### Calculated energy above the bulk, layer spacing and mean nearest-neighbour distance for sheets that contain tellurium

This table collects 14 sheets that contain tellurium. Their energy above the bulk, layer spacing and mean nearest-neighbour distance were calculated with SevenNet 0.13.0 at the SevenNet-l3i5+D3(BJ) level.

| crystal | form | energy above the bulk (J/m²) | layer spacing (Å) | mean nearest-neighbour distance (Å) |
|---|---|---|---|---|
| GaTeCl | 2 layers | 0.2 | 7.355 | 2.35 |
| Bi2Sb2Te3Se3 | 2 layers | 0.4 | 9.771 | 2.92 |
| BiSbTe2Se | 2 layers | 0.4 | 9.950 | 3.01 |
| BiSb3Te2Se4 | 2 layers | 0.4 | 9.559 | 2.86 |
| Sb4Te3Se3 | 2 layers | 0.4 | 9.755 | 2.91 |
| Sb2TeSe2 | 3 layers | 0.5 | 9.499 | 2.91 |
| BiSb3Te6 | 2 layers | 0.4 | 10.073 | 3.02 |
| InTe | 2 layers | 0.3 | 8.797 | 2.83 |
| Bi2TeSeS | 2 layers | 0.4 | 9.593 | 2.95 |
| BiTeCl | 3 layers | 0.3 | 6.290 | 2.98 |
| Bi5SbTe9 | 2 layers | 0.5 | 10.135 | 3.07 |
| BiSbTe3 | 2 layers | 0.4 | 10.094 | 3.04 |
| ScInTe3 | 2 layers | 0.4 | 9.860 | 2.89 |
| Al2TeSe | 2 layers | 0.2 | 8.691 | 2.56 |

If you sort by layer spacing, Bi5SbTe9 comes out on top with 10.135 Å, while BiTeCl sits at the bottom with 6.290 Å. On the whole, mean nearest-neighbour distance and layer spacing rise together here: a larger mean nearest-neighbour distance usually comes with a larger layer spacing. One exception is BiTeCl. Its mean nearest-neighbour distance is larger than that of BiSb3Te2Se4 (2.98 Å against 2.86 Å), yet its layer spacing is smaller (6.290 Å against 9.559 Å).